**Formation energy and mean nearest-neighbour distance in a set of crystals of space group Cm**

Below you'll find formation energy and mean nearest-neighbour distance of 7 crystals of space group Cm, as calculated with PBEsol in VASP. Unlike the other columns, the mean atomic mass follows from the formula alone.

| crystal | formation energy (eV/atom) | mean nearest-neighbour distance (Å) | mean atomic mass (u) |
|---|---|---|---|
| AlGa4P2N3 | -0.45 | 2.024 | 41 |
| Mg2Be4P3N | -0.51 | 2.055 | 19 |
| TaNbW2S5O3 | -1.21 | 2.149 | 71 |
| Mg3Zn3Se2S4 | -0.93 | 2.386 | 46 |
| Al2Ga2As3P | -0.39 | 2.411 | 56 |
| Ge6TeS5 | -0.22 | 2.547 | 60 |
| Ga2In5Ag3Au2 | -0.02 | 2.736 | 119 |

For TaNbW2S5O3 the formation energy is -1.21 eV/atom, the lowest in the set, whereas Ga2In5Ag3Au2 reaches -0.02 eV/atom, the highest. By and large, the formation energy is higher for crystals whose mean nearest-neighbour distance is larger. Not every crystal follows the trend. For TaNbW2S5O3 the mean nearest-neighbour distance is 2.149 Å, larger than the 2.024 Å of AlGa4P2N3, and still its formation energy (-1.21 eV/atom) is lower than that of AlGa4P2N3 (-0.45 eV/atom). Similar mean nearest-neighbour distance doesn't guarantee similar formation energy. For Mg3Zn3Se2S4 and Al2Ga2As3P, the mean nearest-neighbour distance is 2.386 Å and 2.411 Å, while the formation energy is -0.93 eV/atom and -0.39 eV/atom.